# A table of density and mean nearest-neighbour distance for crystals that contain niobium

We used SIESTA 5.4.2 with PBEsol to calculate the density and mean nearest-neighbour distance of 10 crystals that contain niobium. The table shows what came out. Only the mean atomic mass is not a calculated result here. It follows from the formula alone.

```json
[
  {"crystal": "Ta3NbBi4", "structure": "C2", "density (g/cm³)": 13.46, "mean nearest-neighbour distance (Å)": 2.86, "mean atomic mass (u)": 184.0},
  {"crystal": "Ca4ScNbSe8", "structure": "C2/m", "density (g/cm³)": 4.20, "mean nearest-neighbour distance (Å)": 2.67, "mean atomic mass (u)": 66.4},
  {"crystal": "NbV2W3", "structure": "Cmmm", "density (g/cm³)": 13.63, "mean nearest-neighbour distance (Å)": 2.63, "mean atomic mass (u)": 124.4},
  {"crystal": "Nb4WSi", "structure": "P4/mcc", "density (g/cm³)": 9.41, "mean nearest-neighbour distance (Å)": 2.62, "mean atomic mass (u)": 97.3},
  {"crystal": "SrNbSbS6", "structure": "P312", "density (g/cm³)": 3.68, "mean nearest-neighbour distance (Å)": 2.51, "mean atomic mass (u)": 55.0},
  {"crystal": "Ti2NbMoS8", "structure": "C2/m", "density (g/cm³)": 4.12, "mean nearest-neighbour distance (Å)": 2.42, "mean atomic mass (u)": 45.1},
  {"crystal": "Nb2SiC", "structure": "P-6m2", "density (g/cm³)": 6.87, "mean nearest-neighbour distance (Å)": 2.36, "mean atomic mass (u)": 56.5},
  {"crystal": "Nb2CO", "structure": "P-6m2", "density (g/cm³)": 7.99, "mean nearest-neighbour distance (Å)": 2.24, "mean atomic mass (u)": 53.5},
  {"crystal": "NbVC2", "structure": "R-3m", "density (g/cm³)": 6.98, "mean nearest-neighbour distance (Å)": 2.14, "mean atomic mass (u)": 42.0},
  {"crystal": "Zr2HfNbO8", "structure": "I-42m", "density (g/cm³)": 7.36, "mean nearest-neighbour distance (Å)": 2.05, "mean atomic mass (u)": 48.5}
]
```

The mean nearest-neighbour distance ranges from 2.05 Å for Zr2HfNbO8 up to 2.86 Å for Ta3NbBi4. Crystals with a higher mean atomic mass mostly also have a larger mean nearest-neighbour distance. One case that goes against this is Nb2CO compared with Ti2NbMoS8. With a mean atomic mass of 53.5 u against 45.1 u, Nb2CO has the higher mean atomic mass, but its mean nearest-neighbour distance of 2.24 Å is smaller than the 2.42 Å of Ti2NbMoS8. Calculations like these do not tell us whether all of these crystals can actually be made, and some of them exist only on paper.